None of the numbers below were measured. The density and volume per atom of these 12 crystals that contain germanium were calculated with LDA in CP2K 2026.2. The average atomic mass comes from the chemical formula rather than from the calculations.

| crystal | structure | density (g/cm³) | mean atomic mass (u) | volume per atom (Å³) |
|---|---|---|---|---|
| GeO2 | fluorite | 6.55 | 34.9 | 8.8 |
| Ge11Sn5 | Pm | 5.73 | 87.0 | 25.2 |
| SnGeSiC | Pmn2_1 | 5.48 | 57.9 | 17.5 |
| Si2GeO6 | C222 | 2.95 | 25.0 | 14.1 |
| SiGe7 | Amm2 | 4.89 | 67.1 | 22.8 |
| Cd2Ge2Te3Se | Pmmm | 6.92 | 104.0 | 25.0 |
| ZrTi3Ni4Ge4 | P-43m | 7.22 | 63.3 | 14.6 |
| Si2Ge5C | P3m1 | 4.84 | 53.9 | 18.5 |
| Ti3GeO8 | P3m1 | 2.10 | 28.7 | 22.7 |
| Sc2GeTe2Se2 | Imm2 | 5.50 | 82.2 | 24.8 |
| Ge7Sn | Pmn2_1 | 5.62 | 78.4 | 23.2 |
| Ge3SnTe4 | R3m | 6.42 | 105.9 | 27.4 |

No crystal in the table exceeds the volume per atom of Ge3SnTe4, at 27.4 Å³, and none falls below that of GeO2, at 8.8 Å³. Crystals with a larger volume per atom tend to have a higher mean atomic mass as well, though not in every case. The trend does not hold for Ti3GeO8 and ZrTi3Ni4Ge4. With 22.7 Å³ against 14.6 Å³, Ti3GeO8 is the one whose volume per atom is larger, but its mean atomic mass is lower (28.7 u against 63.3 u). The 3 crystals that contain tellurium have a mean volume per atom of 25.7 Å³, compared with 18.6 Å³ for the rest.